### Computed volume per atom, Fermi velocity and density of states near the Fermi level of crystals of two elements

We calculated volume per atom, Fermi velocity and density of states near the Fermi level for 13 crystals of two elements with RPBE in Quantum ESPRESSO 7.5, and the results are collected in the table below. Mean atomic mass is listed for reference only. It comes from the formula, not from the calculations.

```
crystal  structure  volume per atom (Å³)  mean atomic mass (u)  mean Fermi velocity (×10⁵ m/s)  DOS within 0.2 eV of the Fermi level (states/eV per atom)
NiB      NiAs type                 8.752                  34.8                            3.74                                                       0.56
VN       rock salt                 8.861                  32.5                            4.18                                                       0.87
VC       rock salt                 9.092                  31.5                            4.57                                                       0.58
TaC      rock salt                11.319                  96.5                            9.46                                                       0.32
NbC      rock salt                11.368                  52.5                            7.95                                                       0.38
ZrN      rock salt                12.275                  52.6                            9.85                                                       0.35
ZrC      rock salt                13.199                  51.6                            5.61                                                       0.15
FeRh     CsCl type                14.087                  79.4                            2.89                                                       1.02
Pt3Ir        P-6m2                15.688                 194.4                            2.91                                                       1.89
IrMo3        P-6m2                15.770                 120.0                            3.92                                                       1.00
TaW           Cmmm                17.267                 182.4                            6.07                                                       0.79
InRh     CsCl type                17.522                 108.9                            3.89                                                       0.60
LuS      rock salt                19.752                 103.5                            8.77                                                       0.44
```

Sorting by volume per atom mostly sorts by mean atomic mass as well: crystals with a larger volume per atom generally show a higher mean atomic mass. The trend breaks for LuS and Pt3Ir. With 19.752 Å³ against 15.688 Å³, the volume per atom of LuS is larger, while its mean atomic mass of 103.5 u is lower than the 194.4 u of Pt3Ir. A further case is ZrC. With 13.199 Å³, it has the larger volume per atom compared with 11.319 Å³ for TaC, yet its mean atomic mass of 51.6 u is lower than the 96.5 u found for TaC. The volume per atom hardly differs between Pt3Ir (15.688 Å³) and IrMo3 (15.770 Å³), while the mean atomic mass clearly does (194.4 u and 120.0 u).

Volumes from RPBE are usually slightly larger than measured ones, and densities slightly lower as a result.